Calculated densities of crystals of space group C2/m

For 10 crystals of space group C2/m I computed the densities with PBEsol. The calculations were carried out in VASP 6.6.1, and the table summarizes the results. The mean atomic mass follows from the formula and does not depend on the calculations.

| crystal | density (g/cm³) | mean atomic mass (u) |
|---|---|---|
| NaLiCo2O4 | 5.1 | 26 |
| Ca2Nb2O7 | 3.6 | 34 |
| Cr2Mo2C3 | 7.6 | 47 |
| ZrVCo4Si4 | 6.5 | 49 |
| MnFe2Ni3 | 8.9 | 57 |
| TaNO | 8.7 | 70 |
| BaHf2O5 | 8.1 | 72 |
| Hf5C5O2 | 11.6 | 82 |
| Zr2Hf5C7 | 11.1 | 83 |
| Ag3AuSn4 | 9.2 | 124 |

The calculated density is lowest for Ca2Nb2O7, with 3.6 g/cm³, and highest for Hf5C5O2, with 11.6 g/cm³. The density and the mean atomic mass broadly go together in this table. A higher density usually comes with a higher mean atomic mass. I find a departure from this tendency in MnFe2Ni3 and BaHf2O5. The density is 8.9 g/cm³ for MnFe2Ni3 and 8.1 g/cm³ for BaHf2O5, so it is higher for MnFe2Ni3, yet the mean atomic mass of MnFe2Ni3, 57 u, is lower than the 72 u of BaHf2O5. Despite its heavier atoms, BaHf2O5 has the lower density, because its atoms take up more room than those of MnFe2Ni3 (14.66 Å³ against 10.62 Å³ per atom). Averaged over the 3 crystals that contain hafnium, the density is 10.3 g/cm³. For the other crystals the mean is 7.1 g/cm³.